**Crystals of space group Amm2: calculated density of states near the Fermi level and volume per atom**

The table lists the density of states near the Fermi level and volume per atom of 7 crystals of space group Amm2, calculated with PBEsol in VASP. The mean atomic mass is not a calculated result but follows from the formula.

| crystal | mean atomic mass (u) | DOS within 0.2 eV of the Fermi level (states/eV per atom) | volume per atom (Å³) |
|---|---|---|---|
| GeSn4C3 | 73 | 0.11 | 18.8 |
| BaCdPb2 | 166 | 0.42 | 35.3 |
| Zr2GaBi | 115 | 0.37 | 21.5 |
| NiPdSi | 64 | 0.25 | 12.5 |
| TaWMo | 154 | 0.46 | 16.1 |
| NiCuBC | 36 | 0.36 | 8.3 |
| TaCuSe3 | 96 | 0.49 | 19.9 |

The volume per atom ranges from 8.3 Å³ for NiCuBC to 35.3 Å³ for BaCdPb2. In this table, mean atomic mass and volume per atom tend to rise together. Compare TaWMo and TaCuSe3: the mean atomic mass is 154 u for TaWMo and 96 u for TaCuSe3, yet the volume per atom of TaWMo, 16.1 Å³, is smaller than that of TaCuSe3, 19.9 Å³.